Below are effective electron mass and effective hole mass for 12 crystals of space group R-3m. The values were computed with r2SCAN, using VASP 6.6.1.

```
crystal       electron mass (mₑ)  hole mass (mₑ)
KYSe2                      0.546             0.5
NaYbSe2                    0.482             0.4
NaYbS2                     0.513             0.5
CaGeN2                     0.327             0.8
NaYbTe2                    0.444             0.3
Cs2Cd2Br3Cl3               0.224             0.7
LiBiSe2                    0.214             1.1
Al4Br7                     0.502             2.6
CaP2C                      0.771             0.3
NaN3                       1.490             2.1
CsInS2                     0.238             0.7
Ge2C3                      0.172             0.3
```

Down one group, with the other element fixed, the effective hole mass decreases step by step: NaYbS2 0.5 mₑ, NaYbSe2 0.4 mₑ, NaYbTe2 0.3 mₑ. No clear connection between effective electron mass and effective hole mass is apparent here.